## Band gap, surface energy, work function and mean nearest-neighbour distance of selected films that contain indium

The table lists the band gap, surface energy, work function and mean nearest-neighbour distance of 8 films that contain indium, calculated at the r2SCAN level with VASP 6.6.1.

```
crystal            crystal structure   film  band gap (eV)  surface energy (J/m²)  work function (eV)  mean nearest-neighbour distance (Å)
In3AsP2(100)                  I4/mmm  5.9 Å          0.000                    0.8               4.748                                2.713
Cr2In(110)                    I4/mmm  8.5 Å          0.000                    1.4               4.733                                2.335
GaIn2Te2Se(11-20)               P3m1  4.2 Å          0.000                    0.2               4.618                                2.740
In3Ru(001)                  P4_2/mnm  7.2 Å          0.000                    1.4               4.302                                2.675
In2Pd(010)                    I4/mmm  5.5 Å          0.000                    0.7               4.258                                2.865
In2Ge(110)              antifluorite  7.2 Å          0.000                    0.4               4.171                                2.914
Al2GaInTe3Se(010)               Immm  5.8 Å          0.000                    0.2               4.120                                2.790
Li2InNi(110)                   F-43m  8.7 Å          0.000                    1.0               3.928                                2.565
```

Crystals with a larger mean nearest-neighbour distance tend to have a lower surface energy. One departure from the trend concerns In2Pd(010) and GaIn2Te2Se(11-20): the mean nearest-neighbour distance of In2Pd(010) is larger (2.865 Å versus 2.740 Å), yet its surface energy (0.7 J/m²) is higher than that of GaIn2Te2Se(11-20) (0.2 J/m²).